The table below collects the distance to the site's neighbours, change in volume per atom, density of states near the Fermi level and substitution energy of 10 point defects in crystals that contain tin, all of which were calculated with r2SCAN in the unnamed code.

| crystal | crystal structure | defect | mean distance to neighbours (Å) | change in volume (%) | DOS within 0.4 eV of the Fermi level (states/eV per atom) | substitution energy (eV) |
|---|---|---|---|---|---|---|
| SnC | P3m1 | O-doped, cell of 24 atoms | 1.4744 | 1.25 | 0.086 | -1.68 |
| GeSn6C5 | P3m1 | Al-doped, cell of 36 atoms | 1.9406 | -1.74 | 0.071 | -2.11 |
| Si5Sn | P-3m1 | B-doped, cell of 36 atoms | 2.1977 | -2.43 | 0.068 | 0.11 |
| SiGeSn2 | P3m1 | In-doped, cell of 32 atoms | 2.6107 | -0.26 | 0.113 | 0.01 |
| Si2Ge3Sn | P3m1 | Bi-doped, cell of 24 atoms | 2.7119 | 1.46 | 0.153 | 1.10 |
| AuSn | NiAs type | Be-doped, cell of 32 atoms | 2.7358 | -1.15 | 0.330 | 0.93 |
| Cu3Sn | P6_3/mmc | In-doped, cell of 24 atoms | 2.7426 | -0.13 | 0.260 | -0.12 |
| Au5Sn | R32 | Zr-doped, cell of 24 atoms | 2.9191 | -0.29 | 0.319 | -1.81 |
| ThCoSn | P-62m | Ga-doped, cell of 27 atoms | 3.0283 | -1.22 | 0.450 | -0.08 |
| Zn3Ag3Sn2 | Pmm2 | Bi-doped, cell of 32 atoms | 3.1565 | 1.83 | 0.277 | 0.13 |

The distance to the site's neighbours and the density of states near the Fermi level broadly move together in this set, so that crystals with a larger distance to the site's neighbours mostly show a higher density of states near the Fermi level as well. The comparison between B-doped Si5Sn and O-doped SnC does not fit this picture. The distance to the site's neighbours of B-doped Si5Sn is 2.1977 Å, larger than the 1.4744 Å of O-doped SnC, but the density of states near the Fermi level of B-doped Si5Sn is lower, at 0.068 states/eV per atom compared with 0.086 states/eV per atom. A further exception is found for Bi-doped Zn3Ag3Sn2 and Be-doped AuSn. Of the two, Bi-doped Zn3Ag3Sn2 has the larger distance to the site's neighbours (3.1565 Å against 2.7358 Å), yet its density of states near the Fermi level of 0.277 states/eV per atom is lower than the 0.330 states/eV per atom of Be-doped AuSn. The largest distance to the site's neighbours in the table is found for Bi-doped Zn3Ag3Sn2, namely 3.1565 Å, and the smallest for O-doped SnC, namely 1.4744 Å. Although the distance to the site's neighbours of Bi-doped Si2Ge3Sn (2.7119 Å) is almost identical to that of Be-doped AuSn (2.7358 Å), the two differ markedly in density of states near the Fermi level, with 0.153 states/eV per atom against 0.330 states/eV per atom.